## Calculated lattice parameter a and density for crystals of space group P4/m that contain oxygen

This table holds calculated lattice parameter a and density for 8 crystals of space group P4/m that contain oxygen. The method was PET-OMAD-S, run in UPET. One column is different: the mean atomic mass is taken from the formula, not from the calculations.

```json
[
  {"crystal": "Li2TaPO6", "a (Å)": 4.99, "density (g/cm³)": 5.6, "mean atomic mass (u)": 32},
  {"crystal": "Li2TaAsO6", "a (Å)": 5.18, "density (g/cm³)": 5.9, "mean atomic mass (u)": 37},
  {"crystal": "Li2TaSbO6", "a (Å)": 5.36, "density (g/cm³)": 6.1, "mean atomic mass (u)": 41},
  {"crystal": "Li2TaNbO6", "a (Å)": 5.37, "density (g/cm³)": 5.7, "mean atomic mass (u)": 38},
  {"crystal": "Li2WSnO6", "a (Å)": 5.38, "density (g/cm³)": 6.1, "mean atomic mass (u)": 41},
  {"crystal": "Na2TaNbO6", "a (Å)": 5.48, "density (g/cm³)": 5.8, "mean atomic mass (u)": 42},
  {"crystal": "Sr2NbWO6", "a (Å)": 5.65, "density (g/cm³)": 7.1, "mean atomic mass (u)": 55},
  {"crystal": "Na8PtIrO8", "a (Å)": 7.11, "density (g/cm³)": 4.9, "mean atomic mass (u)": 39}
]
```

Na8PtIrO8 has the largest lattice parameter a in the table, at 7.11 Å. Li2TaPO6 has the smallest lattice parameter a, at 4.99 Å. On the whole, a crystal with a higher mean atomic mass also has a larger lattice parameter a. This is a tendency, not a law. Na2TaNbO6 is an exception. Its mean atomic mass is higher than that of Na8PtIrO8 (42 u against 39 u). Yet its lattice parameter a is smaller: 5.48 Å against 7.11 Å. Take the averages. The 5 crystals that contain lithium come to 5.26 Å in lattice parameter a, and the rest to 6.08 Å.

A calculation cannot show that a crystal can be made. Some of those listed exist only on paper.